### Table of electronic permittivity, elastic constant C13, static permittivity and mean nearest-neighbour distance for crystals of three elements

Calculations with LDA in Quantum ESPRESSO 7.5 gave electronic permittivity, elastic constant C13, static permittivity and mean nearest-neighbour distance for 8 crystals of three elements, as tabulated below.

```
crystal          electronic relative permittivity  C13 (GPa)  static relative permittivity  mean nearest-neighbour distance (Å)
Ag3AuS2 (R32)                              10.210       45.4                         14.86                                2.318
MgBe2P2 (P-3m1)                             9.784       41.1                         16.71                                2.268
Al4AsP3 (P3m1)                              8.731       44.7                         10.86                                2.366
Be2TeSe (I-42d)                             6.983       49.6                          8.23                                2.264
BaTiO3 (R3m)                                6.196       58.0                         87.67                                2.060
MgGeN2 (I-42d)                              5.015      144.2                          9.03                                1.910
Al5GaN6 (P31m)                              4.668      109.9                          8.70                                1.883
MgBe2N2 (P-3m1)                             4.603       72.3                         11.41                                1.832
```

The table shows a tendency for electronic permittivity to be lower where elastic constant C13 is higher. MgGeN2 and MgBe2N2 do not fit this pattern. Elastic constant C13 is higher for MgGeN2 (144.2 GPa against 72.3 GPa), while its electronic permittivity is higher (5.015 against 4.603). Elastic constant C13 is highest for MgGeN2 (144.2 GPa) and lowest for MgBe2P2 (41.1 GPa).